# Table of maximum atomic spin moment and volume per atom for crystals of three elements

This table collects the maximum atomic spin moment and volume per atom of 17 crystals of three elements. The values come from PBE+D3(BJ) calculations carried out in GPAW 26.7.0.

```json
[
  {"crystal": "VSnTe4", "structure": "P3m1", "max. spin moment of an atom (μB)": 1.58, "volume per atom (Å³)": 27.48},
  {"crystal": "CrSiTe3", "structure": "R-3", "max. spin moment of an atom (μB)": 2.81, "volume per atom (Å³)": 26.02},
  {"crystal": "OsI2F2", "structure": "Cmmm", "max. spin moment of an atom (μB)": 1.36, "volume per atom (Å³)": 23.93},
  {"crystal": "VSn2Se6", "structure": "P-3m1", "max. spin moment of an atom (μB)": 1.40, "volume per atom (Å³)": 23.33},
  {"crystal": "V2Se2S", "structure": "P-3m1", "max. spin moment of an atom (μB)": 1.82, "volume per atom (Å³)": 22.66},
  {"crystal": "VSbSe4", "structure": "P6_3/mmc", "max. spin moment of an atom (μB)": 1.15, "volume per atom (Å³)": 22.02},
  {"crystal": "VSbS4", "structure": "P3m1", "max. spin moment of an atom (μB)": 1.13, "volume per atom (Å³)": 19.89},
  {"crystal": "VMoSe4", "structure": "P2_1/m", "max. spin moment of an atom (μB)": 0.60, "volume per atom (Å³)": 19.77},
  {"crystal": "Fe4Te3Se", "structure": "P4mm", "max. spin moment of an atom (μB)": 1.97, "volume per atom (Å³)": 19.61},
  {"crystal": "VWSe4", "structure": "P-6m2", "max. spin moment of an atom (μB)": 0.82, "volume per atom (Å³)": 19.55},
  {"crystal": "Fe2TeSe", "structure": "P4/nmm", "max. spin moment of an atom (μB)": 1.85, "volume per atom (Å³)": 18.90},
  {"crystal": "FeSbS4", "structure": "P-6m2", "max. spin moment of an atom (μB)": 1.78, "volume per atom (Å³)": 18.89},
  {"crystal": "Ti3ReS8", "structure": "P-6m2", "max. spin moment of an atom (μB)": 0.14, "volume per atom (Å³)": 17.93},
  {"crystal": "NbReS4", "structure": "P-3m1", "max. spin moment of an atom (μB)": 0.33, "volume per atom (Å³)": 17.90},
  {"crystal": "VMo3S8", "structure": "P-6m2", "max. spin moment of an atom (μB)": 0.72, "volume per atom (Å³)": 17.06},
  {"crystal": "FeCoO4", "structure": "P2/m", "max. spin moment of an atom (μB)": 2.05, "volume per atom (Å³)": 10.36},
  {"crystal": "MnCo2O6", "structure": "C2/m", "max. spin moment of an atom (μB)": 2.66, "volume per atom (Å³)": 10.35}
]
```

Within this set, the maximum atomic spin moment does not follow the volume per atom in any recognizable way. The maximum atomic spin moment ranges from 0.14 μB for Ti3ReS8 to 2.81 μB for CrSiTe3.